### Computed formation energies for a set of crystals that contain antimony

The following table contains calculated values of formation energies for 13 crystals that contain antimony. The calculations were carried out in VASP with PBEsol. It should be kept in mind that the mean atomic mass follows from the formula and is not a result of the calculations.

| crystal | formation energy (eV/atom) | mean atomic mass (u) |
|---|---|---|
| Sb2O5 (Cmcm) | −1.3146 | 46.2 |
| Ta3SbS10 (Pmm2) | −0.4365 | 70.4 |
| TaNb3Ge4Sn2Sb2 (I4mm) | −0.3347 | 102.6 |
| Ni4SbAs2P (Pmm2) | −0.3346 | 67.2 |
| Ga6Sb5As (Cm) | −0.1361 | 91.8 |
| Al2Ga3InSb6 (P3m1) | −0.0957 | 92.4 |
| GaIn3Sb3P (R3m) | −0.0811 | 101.3 |
| ZnFeSb2 (P-3m1) | −0.0060 | 91.2 |
| BiSbTe3 (R3m) | 0.0040 | 142.7 |
| In2AuSb3 (Cm) | 0.0434 | 132.0 |
| Hg4Sb (R-3m) | 0.0691 | 184.8 |
| Ag6Au2Pb6BiSb (Amm2) | 0.0841 | 163.4 |
| Ga2In2Sb3N (R3m) | 0.0898 | 93.5 |

The lowest formation energy in this set, −1.3146 eV/atom, belongs to Sb2O5, and the highest formation energy, 0.0898 eV/atom, belongs to Ga2In2Sb3N. It can be seen that formation energy and mean atomic mass mostly rise together: the crystals with a higher formation energy usually have a higher mean atomic mass. Not all crystals follow the trend, as ZnFeSb2 and TaNb3Ge4Sn2Sb2 show. The formation energy is higher for ZnFeSb2 (−0.0060 eV/atom versus −0.3347 eV/atom), but the mean atomic mass of ZnFeSb2, 91.2 u, is lower than that of TaNb3Ge4Sn2Sb2, 102.6 u. Whether all of these crystals can be made is not shown by calculations of this kind, and some of them exist only on paper.